Maximum shift of a host atom, defect formation energy and outward shift of the neighbours of silicon vacancies in crystals that contain germanium

The table below lists the maximum shift of a host atom, defect formation energy and outward shift of the neighbours of 10 silicon vacancies in crystals that contain germanium, all calculated with LDA in CP2K.

```
crystal	crystal structure	defect	max. shift of a host atom (Å)	defect formation energy (eV)	mean outward shift of neighbours (Å)
SiGe	R3m	Si vacancy (next to 1 Ge and 3 Si), +2.4% biaxial strain in the (0001) plane, cell of 31 atoms	2.1	3.047	-0.542
SiGeSn	P3m1	Si vacancy (next to 3 Si and 1 Sn), cell of 23 atoms	2.0	1.617	-0.472
Si4Ge3Sn	P3m1	Si vacancy (next to 4 Si), cell of 31 atoms	1.9	2.566	-0.551
SiGe7	R3	Si vacancy, cell of 31 atoms	1.1	0.978	-0.368
Si14GeSn	Cm	Si vacancy (site 10 of 10), cell of 31 atoms	1.0	2.072	-0.330
Si7Ge	R3m	Si vacancy (site 2 of 7), cell of 31 atoms	0.8	3.073	0.168
Si3Ge	C2	Si vacancy (next to 4 Si), cell of 23 atoms	0.6	2.916	-0.254
Si2Ge	C2/m	Si vacancy (next to 2 Ge and 2 Si), −3% biaxial strain in the (001) plane, cell of 35 atoms	0.6	2.800	-0.318
Si6Ge7Sn	R3	Si vacancy (site 1 of 2), cell of 27 atoms	0.5	2.763	-0.299
Si7Ge3	C2	Si vacancy (site 3 of 4), cell of 39 atoms	0.4	3.402	-0.286
```

The Si vacancy in Si7Ge has the largest outward shift of the neighbours in the table, at 0.168 Å, and the Si vacancy in Si4Ge3Sn has the smallest outward shift of the neighbours, at −0.551 Å. If you compare two crystals from the table, the one with the larger maximum shift of a host atom usually has the smaller outward shift of the neighbours. The tendency does not hold for the Si vacancy in Si7Ge and the Si vacancy in Si6Ge7Sn. The maximum shift of a host atom of the Si vacancy in Si7Ge is larger, 0.8 Å compared with 0.5 Å, but its outward shift of the neighbours, 0.168 Å, is larger than that of the Si vacancy in Si6Ge7Sn, −0.299 Å.